## Calculated formation energy, volume per atom and density of states near the Fermi level for crystals that contain tellurium

The table gives formation energy, volume per atom and density of states near the Fermi level for 13 crystals that contain tellurium, calculated with PBE+D3(BJ) in VASP. The mean atomic mass column follows directly from each formula.

\begin{tabular}{lrrrrr}
\hline
crystal & structure & mean atomic mass (u) & formation energy (eV/atom) & volume per atom (Å³) & DOS within 0.2 eV of the Fermi level (states/eV per atom) \\
\hline
BeTe & rock salt & 68.31 & 0.15 & 18.353 & 0.299 \\
ReMoTe4 & Cm & 132.09 & -0.05 & 24.451 & 0.444 \\
CdPbTe2 & P-6m2 & 143.70 & -0.08 & 39.022 & 0.045 \\
Fe4Te3S & I4mm & 79.78 & -0.15 & 19.291 & 0.703 \\
InSbTe2Se & C2/m & 114.15 & -0.25 & 29.005 & 0.271 \\
TiPt2Te5Se & P3m1 & 128.33 & -0.52 & 24.285 & 0.417 \\
TiMoTeSe3 & P3m1 & 84.72 & -0.73 & 21.317 & 0.313 \\
NbTeS & P6\_3mc & 84.19 & -0.78 & 22.162 & 1.103 \\
Ti3Te4Se2 & P3m1 & 90.22 & -0.84 & 23.668 & 0.444 \\
ZrHfTe2Se2 & C2/m & 113.81 & -1.08 & 26.748 & 0.194 \\
HfTeS & P-3m1 & 112.72 & -1.09 & 24.764 & 0.402 \\
Hf3Te3Se2S & Cm & 123.14 & -1.13 & 26.066 & 0.200 \\
LuTe & NiAs type & 151.28 & -1.19 & 26.575 & 0.789 \\
\hline
\end{tabular}

CdPbTe2 has the largest volume per atom in the table, 39.022 Å³. The smallest belongs to BeTe, with 18.353 Å³. As a rule, though not in every case, the crystals with a higher mean atomic mass also have a larger volume per atom. The tendency fails for ReMoTe4 and ZrHfTe2Se2: mean atomic mass 132.09 u against 113.81 u, volume per atom 24.451 Å³ against 26.748 Å³. The crystal with the higher mean atomic mass, ReMoTe4, has the smaller volume per atom.